Calculated density, effective electron mass and band gap for crystals that contain oxygen

The density, effective electron mass and band gap given below for 7 crystals that contain oxygen come from calculations with r2SCAN+D3(BJ) in VASP 6.6.1. Unlike the other columns, the mean atomic mass comes straight from the chemical formula and was not calculated.

```
crystal    structure  density (g/cm³)  electron mass (mₑ)  mean atomic mass (u)  band gap (eV)
SO2         P4_12_12             1.85               3.467                 21.35          3.018
HgH3CSO3        C2/c             4.46               0.649                 32.85          3.412
H2SeO4    P2_12_12_1             3.18               0.621                 20.71          4.231
SiO2          P6_222             2.45               0.525                 20.03          6.315
ZnAl2O4       spinel             4.66               0.372                 26.19          4.844
KBiO2           R-3m             6.78               0.362                 70.02          1.192
AlGaO3           R3m             4.79               0.335                 28.94          2.710
```

The density and the effective electron mass broadly move in opposite directions: a higher density usually comes with a smaller effective electron mass. HgH3CSO3 and SiO2 run against this tendency. Although the density of HgH3CSO3 is higher, 4.46 g/cm³ as against 2.45 g/cm³, its effective electron mass (0.649 mₑ) is larger than that of SiO2 (0.525 mₑ). The largest effective electron mass in the table belongs to SO2, at 3.467 mₑ, while AlGaO3 has the smallest, at 0.335 mₑ.